The table lists the effective electron mass, effective hole mass and band gap of 7 crystals that contain aluminium, calculated with PBE in VASP.

```
crystal             electron mass (mₑ)  hole mass (mₑ)  band gap (eV)
Sr4AlSbO8 (C2/m)                  0.48            2.62          2.492
SrAl2SnO6 (Imm2)                  0.29            1.35          1.289
AlGaTeO6 (P-42_1m)                0.28            1.42          1.257
Al3In4P7 (R3m)                    0.11            0.23          1.189
AlGa3In4N8 (P-4)                  0.07            0.18          0.482
Al2Ga5As5P2 (R3m)                 0.06            0.14          0.666
Al3In2As5 (C2)                    0.06            0.17          0.811
```

- Crystals with a larger effective electron mass mostly have a larger effective hole mass as well.
- SrAl2SnO6 and AlGaTeO6 go against this tendency. The effective electron mass of SrAl2SnO6 is larger (0.29 mₑ against 0.28 mₑ), yet its effective hole mass is smaller: 1.35 mₑ against 1.42 mₑ.
- The mean effective electron mass is 0.35 mₑ for the 3 crystals that contain oxygen and 0.07 mₑ for the others.

Band gaps from PBE are usually smaller than measured values. These results do not establish that every listed crystal can be synthesized. Some are known only from calculations.